## Table of minimum direct gap, volume per atom and density for crystals that contain barium

The table holds 12 crystals that contain barium with their minimum direct gap, volume per atom and density, all calculated with PBE using the unnamed plane-wave code.

```
crystal	minimum direct gap (eV)	volume per atom (Å³)	density (g/cm³)
Ba2Cd2BiAsF2 (P4mm)	0.48	25.808	6.6
Ba3SrH6Se12N2 (P-6)	0.39	24.429	4.2
Ba2InSbO6 (R-3)	0.90	14.732	6.8
BaSnO3 (cubic perovskite)	0.97	14.565	6.9
Ba2ScTaO6 (P4/mmm)	1.33	14.288	6.9
Ba2ZnMoO6 (Fm-3m)	2.35	13.683	6.5
BaTiO3 (R3m)	3.06	13.385	5.8
BaTiO3 (P4mm)	2.39	13.349	5.8
BaTi2PbO6 (Imm2)	2.56	13.274	6.7
Ba2TaAlO6 (P4/mmm)	1.44	13.149	7.3
Ba2VGaO6 (Pmm2)	1.61	13.131	6.2
BaLiScTeO6 (F-43m)	1.48	12.428	5.5
```

The minimum direct gap runs from 0.39 eV for Ba3SrH6Se12N2 up to 3.06 eV for BaTiO3 (R3m). As a rough rule, a larger minimum direct gap comes with a smaller volume per atom in these crystals. BaTiO3 (R3m) and BaLiScTeO6 do not fit the trend: minimum direct gap 3.06 eV against 1.48 eV, yet volume per atom 13.385 Å³ against 12.428 Å³, so the volume per atom of BaTiO3 (R3m) is larger. The 3 crystals that contain titanium have a mean minimum direct gap of 2.67 eV, the others one of 1.22 eV.

Not all of these crystals are known to be makeable. Calculations like these cannot settle that, and some exist only on paper.